Below are elastic constant C44, bulk modulus, elastic constant C33 and elastic constant C11 of 8 elemental crystals. They come from WC calculations run in SIESTA.

```json
[
  {"crystal": "Si", "structure": "P6_3/mmc", "C44 (GPa)": 46, "bulk modulus (GPa)": 91, "C33 (GPa)": 206.48, "C11 (GPa)": 181.0},
  {"crystal": "Ag", "structure": "P6_3/mmc", "C44 (GPa)": 30, "bulk modulus (GPa)": 115, "C33 (GPa)": 193.21, "C11 (GPa)": 155.3},
  {"crystal": "C", "structure": "P6_3/mmc", "C44 (GPa)": 442, "bulk modulus (GPa)": 429, "C33 (GPa)": 1299.79, "C11 (GPa)": 1165.5},
  {"crystal": "In", "structure": "I4/mmm", "C44 (GPa)": 9, "bulk modulus (GPa)": 43, "C33 (GPa)": 42.88, "C11 (GPa)": 43.1},
  {"crystal": "Sn", "structure": "I4/mmm", "C44 (GPa)": 14, "bulk modulus (GPa)": 53, "C33 (GPa)": 72.37, "C11 (GPa)": 62.2},
  {"crystal": "Se", "structure": "P3_221", "C44 (GPa)": 45, "bulk modulus (GPa)": 37, "C33 (GPa)": 100.10, "C11 (GPa)": 51.6},
  {"crystal": "Pd", "structure": "P6_3/mmc", "C44 (GPa)": 41, "bulk modulus (GPa)": 210, "C33 (GPa)": 305.26, "C11 (GPa)": 274.6},
  {"crystal": "Na", "structure": "I4/mmm", "C44 (GPa)": 7, "bulk modulus (GPa)": 9, "C33 (GPa)": 12.65, "C11 (GPa)": 11.7}
]
```

On the whole, the elastic constant C44 follows the elastic constant C33 upward. The tendency does not hold for Ag and Se. Ag has a higher elastic constant C33 (193.21 GPa vs. 100.10 GPa). Its elastic constant C44 is nonetheless lower (30 GPa vs. 45 GPa).